Change in volume per atom and distance to the site's neighbours of point defects in crystals that contain sulfur

For 15 point defects in crystals that contain sulfur, we calculated the change in volume per atom and distance to the site's neighbours. The calculations used rVV10 and were carried out in the unnamed plane-wave code.

```
crystal     crystal structure                      defect  change in volume (%)  mean distance to neighbours (Å)
Mo2Te2SeS                  Cm                      25% In                   5.3                           2.8222
Bi2S2O                 P4/nmm                    12.5% Te                   5.3                           3.0576
CrMoS4                  P-6m2                      25% As                   3.8                           2.5896
HfS2                CdI2 type  Bi-doped, cell of 27 atoms                   2.8                           3.0768
Pt3Se2S4                P-3m1                    8.33% Bi                   2.7                           2.7716
NbMoS4                     Cm  Te-doped, cell of 36 atoms                   2.1                           2.7743
NbSn2S6                 P-3m1  Cl-doped, cell of 36 atoms                   0.8                           2.7682
V3WTe4S4                 P3m1                       25% I                   0.7                           2.7042
WMo3Te4S4                P3m1  Se-doped, cell of 48 atoms                   0.5                           2.6007
HfS3                   P2_1/m  Zr-doped, cell of 48 atoms                   0.2                           2.6659
NbS2                 P6_3/mmc  As-doped, cell of 24 atoms                   0.0                           2.6151
GeS                      Pnma                    6.25% Si                  -0.3                           2.5495
Mo4Te4Se3S               P3m1  Br-doped, cell of 36 atoms                  -0.7                           2.6596
MoS2                 P6_3/mmc  Cr-doped, cell of 24 atoms                  -1.1                           2.3574
GaS                  P6_3/mmc                       25% C                  -6.2                           2.2425
```

The distance to the site's neighbours and the change in volume per atom mostly move together. A larger distance to the site's neighbours usually comes with a larger change in volume per atom. V3WTe4S4 with 25% I and CrMoS4 with 25% As go against this tendency. V3WTe4S4 with 25% I has the larger distance to the site's neighbours, 2.7042 Å against 2.5896 Å. Yet its change in volume per atom is smaller, 0.7 % against 3.8 %.